# Calculated shear modulus, maximum zone-centre phonon frequency without LO shift and Debye temperature of crystals that contain zirconium

I used SevenNet with SevenNet-0 to calculate the shear modulus, maximum zone-centre phonon frequency without LO shift and Debye temperature for 15 crystals that contain zirconium. The table gives the values I obtained. The mean atomic mass follows from the formula of each crystal and was not obtained from the calculations.

| crystal | structure | shear modulus (GPa) | max. phonon at Γ, no LO shift (cm⁻¹) | elastic Debye temperature (K) | mean atomic mass (u) |
|---|---|---|---|---|---|
| Zr2VRu3Si3 | Amm2 | 46 | 415 | 336.2 | 69 |
| ZrCoRuSi2 | I-4m2 | 49 | 463 | 364.9 | 61 |
| Zr2HfN3 | I4/mmm | 99 | 444 | 477.7 | 67 |
| Zr2NO | R-3m | 48 | 450 | 378.2 | 53 |
| ZrHfN2 | P4/nmm | 92 | 457 | 437.8 | 74 |
| ZrHfTa2O8 | Pm | 54 | 536 | 357.2 | 63 |
| Ba2Zr3PbO9 | P4/mmm | 79 | 736 | 465.2 | 60 |
| ZrNbO4 | Pmmm | 58 | 627 | 473.3 | 41 |
| Zr3Hf2O10 | C2/m | 98 | 627 | 527.4 | 53 |
| ZrHfSi4 | C2/m | 60 | 404 | 401.8 | 64 |
| Zr2SiGeO8 | I-4m2 | 81 | 924 | 600.5 | 34 |
| ZrGeO4 | Pmmm | 83 | 846 | 577.1 | 38 |
| Zr3WSi2Ge2 | Pm | 36 | 347 | 278.6 | 82 |
| CaZr2PbO6 | Amm2 | 45 | 742 | 374.5 | 53 |
| ZrZnO3 | R3c | 61 | 698 | 478.0 | 41 |

There is a rough trend in the table. The crystals with a higher shear modulus usually also have a higher Debye temperature. For Zr2HfN3 and Zr2SiGeO8, the relation is reversed. The shear modulus of Zr2HfN3 is higher (99 GPa against 81 GPa), but its Debye temperature is lower (477.7 K against 600.5 K). The 5 crystals that contain hafnium have a mean shear modulus of 81 GPa, while the others have a mean of 59 GPa.